## Calculated band gaps of crystals of 5 elements

This entry covers 13 crystals of 5 elements. Their band gaps were calculated with optB88-vdW, using CP2K 2026.2. The geometries used here come from an earlier relaxation with PBEsol. The mean atomic mass needs no calculation. The formula fixes it.

| crystal | structure | band gap (eV) | mean atomic mass (u) |
|---|---|---|---|
| NaLi2Sc3N3Cl3 | Cm | 3.50 | 27 |
| Mg4SiGe2SnN8 | P1 | 2.79 | 31 |
| Sc2Al2GaInN6 | C2 | 1.84 | 34 |
| Li4TaV2BiO12 | R3 | 1.40 | 36 |
| ZrHfSi3GeN8 | Pm | 2.32 | 38 |
| BaSr2Al3Si3H3 | R3 | 0.78 | 40 |
| Al2GaInBP5 | R3m | 0.16 | 40 |
| ZrHfTiGeO8 | I-4 | 3.15 | 43 |
| Al2GaInBAs5 | R3m | 0.00 | 62 |
| YZr3HfAlN2 | P3m1 | 0.00 | 75 |
| Zr2Ta2PC2N | P4/mmm | 0.00 | 77 |
| TiTaCo2Rh2Ru2 | Pmmm | 0.00 | 94 |
| ZrHfPdPtSi2 | Pmc2_1 | 0.00 | 105 |

The mean band gap is 2.75 eV for the 3 crystals that contain germanium. It is 0.77 eV for the remaining ones. Where the band gap is larger, the mean atomic mass is mostly lower. ZrHfTiGeO8 has a larger band gap than Li4TaV2BiO12, at 3.15 eV against 1.40 eV. Yet its mean atomic mass is higher, at 43 u against 36 u.